## Values of surface energy and mean nearest-neighbour distance for films that contain arsenic

The table lists the surface energy and mean nearest-neighbour distance of 15 films that contain arsenic, calculated with PET-MAD-S 1.6+D3(BJ) in UPET 0.3.1.

| crystal | crystal structure | film | surface energy (J/m²) | mean nearest-neighbour distance (Å) |
|---|---|---|---|---|
| NbAs(110) | I4_1md | 4.9 Å | 2.084 | 2.5826 |
| Al4GaAs5(100) | I-4 | 9.0 Å | 1.555 | 2.4756 |
| Al2BAsP2(100) | I-4m2 | 5.5 Å | 1.129 | 2.1870 |
| Al4GaAsP4(11-20) | R3m | 7.8 Å | 1.079 | 2.3363 |
| BaGa2As2(010) | P2_1/c | 15.2 Å | 1.011 | 2.5937 |
| AlGa3As3P(11-20) | R3m | 7.9 Å | 0.900 | 2.3908 |
| AlInAs2(11-20) | R3m | 6.3 Å | 0.842 | 2.4779 |
| Ga2AsP(11-20) | P3m1 | 7.8 Å | 0.820 | 2.3477 |
| CdSnAs2(110) | I-42d | 6.5 Å | 0.723 | 2.5902 |
| Al2In2As3P(010) | Cm | 4.1 Å | 0.715 | 2.4052 |
| Al2GaBSb2As2(010) | Cm | 4.0 Å | 0.678 | 2.2651 |
| GaInSbAs(11-20) | R3m | 8.6 Å | 0.677 | 2.5286 |
| In3SbAsP(11-20) | P3m1 | 8.9 Å | 0.632 | 2.6072 |
| Ga2InAs3(100) | Imm2 | 4.1 Å | 0.631 | 2.4401 |
| GaB2AsN2(010) | Cm | 7.5 Å | 0.527 | 1.6773 |

No clear relation between mean nearest-neighbour distance and surface energy appears in this table. Similar mean nearest-neighbour distance does not imply similar surface energy: NbAs(110) and CdSnAs2(110) have values of mean nearest-neighbour distance of 2.5826 Å and 2.5902 Å, yet values of surface energy of 2.084 J/m² and 0.723 J/m². Of the crystals listed, In3SbAsP(11-20) has the largest mean nearest-neighbour distance (2.6072 Å) and GaB2AsN2(010) the smallest (1.6773 Å).